## Density, band gap, formation energy and mean nearest-neighbour distance across a set of crystals that contain oxygen

Here we look at 9 crystals that contain oxygen. For each one, the density, band gap, formation energy and mean nearest-neighbour distance were computed with PBE, using VASP, and the results are collected in the table.

| crystal | structure | density (g/cm³) | band gap (eV) | formation energy (eV/atom) | mean nearest-neighbour distance (Å) |
|---|---|---|---|---|---|
| BaSrTaInO6 | F-43m | 7.09 | 4.0 | -2.657 | 2.2047 |
| ZrHf2O6 | Immm | 9.15 | 3.5 | -3.449 | 2.1972 |
| KScTi2O6 | Pmm2 | 3.55 | 3.0 | -2.977 | 1.9629 |
| KNaNbSbO6 | Pmmm | 4.87 | 1.4 | -2.035 | 2.1567 |
| MgZn3SnO6 | R3m | 5.33 | 0.2 | -1.624 | 2.0228 |
| Cr3NiO6 | R3 | 5.27 | 0.0 | -1.681 | 1.9552 |
| FeAsO4 | Cmcm | 4.39 | 0.0 | -1.148 | 1.7570 |
| HfMoPb3O7 | I4mm | 9.40 | 0.0 | -1.842 | 2.1752 |
| SrCaDySbO6 | F-43m | 5.76 | 0.0 | -2.526 | 2.2039 |

In this table, band gap and formation energy tend to pull against each other, with a larger band gap in most cases pairing with a lower formation energy. The trend breaks for MgZn3SnO6 and SrCaDySbO6: MgZn3SnO6 has a larger band gap (0.2 eV, against 0.0 eV for SrCaDySbO6), but the formation energy of MgZn3SnO6 is higher, at -1.624 eV/atom against -2.526 eV/atom.